**Crystals of space group P6_3/mmc compared by formation energy and volume per atom**

I ran rev-vdW-DF2 calculations in Quantum ESPRESSO 7.5 for 13 crystals of space group P6_3/mmc, and the table collects the resulting formation energy and volume per atom. The mean atomic mass is not a result of the calculations. I read it off the formula.

```
crystal	mean atomic mass (u)	formation energy (eV/atom)	volume per atom (Å³)
TaC	96.5	-0.4811	13.04
ReTe2	147.1	0.2311	26.20
RuS2	55.1	-0.2756	17.70
BSb	66.3	0.8575	23.20
BAs	42.9	0.4200	18.35
TaAs	127.9	0.1625	21.69
WS2	82.7	-0.9660	17.99
MoSe2	84.6	-0.6834	20.48
SiC	20.0	0.2558	14.55
MoS2	53.4	-1.0387	17.95
SnC	65.4	1.2958	20.75
PbSe	143.1	-0.4316	35.90
BN	12.4	-1.3563	8.96
```

I see a general tendency for the mean atomic mass to be higher when the volume per atom is larger. It is a tendency, not a law. The rule does not hold for BAs compared with TaC. Its volume per atom is larger (18.35 Å³ versus 13.04 Å³), but its mean atomic mass is lower (42.9 u versus 96.5 u). The volumes per atom range from 8.96 Å³ for BN up to 35.90 Å³ for PbSe.